### Mean nearest-neighbour distance and band gap of sheets that contain tellurium: calculated values

In the table, calculated values of the mean nearest-neighbour distance and band gap are given for 7 sheets that contain tellurium. The calculations were performed with VASP at the r2SCAN+D3(BJ) level.

```
crystal                    form  mean nearest-neighbour distance (Å)  band gap (eV)
MoTeS      parallel, Te over Mo                               2.5197          0.000
Hf2TeSeS2              2 layers                               2.6113          0.290
GaIn3Te4               3 layers                               2.7266          0.977
GaTeCl             single layer                               2.3257          2.716
BiSbTe3                3 layers                               3.0570          0.605
VTe2               single layer                               2.7174          0.000
HfTeSe             single layer                               2.7376          0.235
```

Within this table, the mean nearest-neighbour distance shows no recognisable trend with the band gap.